Below are the density and mean nearest-neighbour distance of 15 crystals of two elements. They were calculated with PET-OMAD-S. The program was UPET 0.3.1. The column for mean atomic mass needs no calculation. It is taken from the chemical formula.

| crystal | density (g/cm³) | mean atomic mass (u) | mean nearest-neighbour distance (Å) |
|---|---|---|---|
| Rh2O3 (R-3c) | 8.094 | 50.8 | 2.0211 |
| Ta2C (Fd-3m) | 15.048 | 124.6 | 2.1645 |
| LuF3 (P-3m1) | 6.896 | 58.0 | 2.2141 |
| Ga2S3 (Imm2) | 3.679 | 47.1 | 2.2496 |
| Zn13Fe (C2/m) | 7.820 | 64.7 | 2.5162 |
| Zn2Ag (P6_3/mmc) | 8.992 | 79.5 | 2.6051 |
| CuBr (rock salt) | 6.536 | 71.7 | 2.6315 |
| Ge5Sn7 (Pmm2) | 5.591 | 99.5 | 2.6478 |
| VMo3 (Fm-3m) | 9.566 | 84.7 | 2.6731 |
| Cd2Pt (antifluorite) | 10.986 | 140.0 | 2.7419 |
| Zn3Ag5 (Amm2) | 9.815 | 91.9 | 2.7678 |
| TiAl4 (C2/m) | 3.195 | 31.2 | 2.7866 |
| HfRh (CsCl type) | 13.843 | 140.7 | 2.7988 |
| PbCl2 (Pnma) | 6.003 | 92.7 | 2.8531 |
| CaSn (Cmcm) | 4.500 | 79.4 | 3.0594 |

Among these crystals, the density is highest for Ta2C (15.048 g/cm³). It is lowest for TiAl4 (3.195 g/cm³). The table shows a tendency. The density mostly grows with the mean atomic mass. Compare Ge5Sn7 with Rh2O3. The mean atomic mass is higher for Ge5Sn7 (99.5 u against 50.8 u). The density is lower for Ge5Sn7 (5.591 g/cm³ against 8.094 g/cm³). This runs against the tendency. Why is Ge5Sn7 the less dense crystal? Its atoms are heavier than those of Rh2O3. But they also occupy more space, with 29.56 Å³ per atom against 10.41 Å³. Density equals mean atomic mass over volume per atom. The larger volume outweighs the larger mass.